The following table summarises the mean nearest-neighbour distance and surface energy of 10 films with (010) faces, each calculated with PET-OMAD-S as implemented in UPET 0.3.1.

```
crystal,crystal structure,film,mean nearest-neighbour distance (Å),surface energy (J/m²)
SnPb4Te2S3(010),I4mm,9.3 Å,2.86,0.2
Zn5SeS4(010),Cm,7.7 Å,2.28,0.5
GaIn3As4(010),Cm,8.5 Å,2.54,0.5
Al3Cu(010),C2/m,5.6 Å,2.56,1.1
GaInN2(010),Cm,8.4 Å,1.96,1.5
HfTa2Nb2C5(010),Imm2,9.0 Å,2.16,1.6
WMoSi2Ge2(010),Cmmm,8.1 Å,2.55,1.9
PtIr3(010),Pmmn,5.8 Å,2.64,2.7
TaMo(010),Cmmm,13.8 Å,2.71,2.7
TiTa2VC4(010),C2/m,7.7 Å,2.06,3.6
```

The mean nearest-neighbour distance does not follow the surface energy in any obvious way here.